# Record of distance to the site's neighbours and substitution energy for point defects in crystals that contain silicon

This entry records the distance to the site's neighbours and substitution energy of 12 point defects in crystals that contain silicon. The values came from PBE calculations run in GPAW 26.7.0.

```
crystal   crystal structure                                                                defect  mean distance to neighbours (Å)  substitution energy (eV)
MoSiGe                 I4mm                                            Pb-doped, cell of 27 atoms                            2.790                      2.44
Si6SnC                  R3m                                            Sb-doped, cell of 32 atoms                            2.725                     -1.70
Si3Ge2                 R-3m                                            Sb-doped, cell of 30 atoms                            2.641                      0.97
SiGe                   Imm2     Sb-doped, −1% biaxial strain in the (001) plane, cell of 32 atoms                            2.612                      0.81
Si5Ge3                  R3m                                            Sb-doped, cell of 32 atoms                            2.607                      0.96
SiGe6Sn                P3m1                                            Al-doped, cell of 32 atoms                            2.501                     -0.02
SiGe5                    Cm  P-doped, +1.5% biaxial strain in the (11-20) plane, cell of 24 atoms                            2.496                      0.16
Si5Ge6Pb               P3m1                                            As-doped, cell of 36 atoms                            2.488                      0.49
Si8GeSn                 R3m                                            Al-doped, cell of 40 atoms                            2.433                     -0.26
Si5GeSn2                R3m                                             B-doped, cell of 32 atoms                            2.231                      1.02
Si5Ge6Sn                 Pm                                             B-doped, cell of 24 atoms                            2.178                      0.95
Si3Ge3N8                 R3                                             C-doped, cell of 28 atoms                            1.881                      2.42
```

At the top of the range for distance to the site's neighbours stood Pb-doped MoSiGe with 2.790 Å, and at the bottom stood C-doped Si3Ge3N8 with 1.881 Å. Comparing the distance to the site's neighbours with the substitution energy gave no clear pattern for this set.

Neutral defects only. Energies are for atoms exchanged with the pure elements.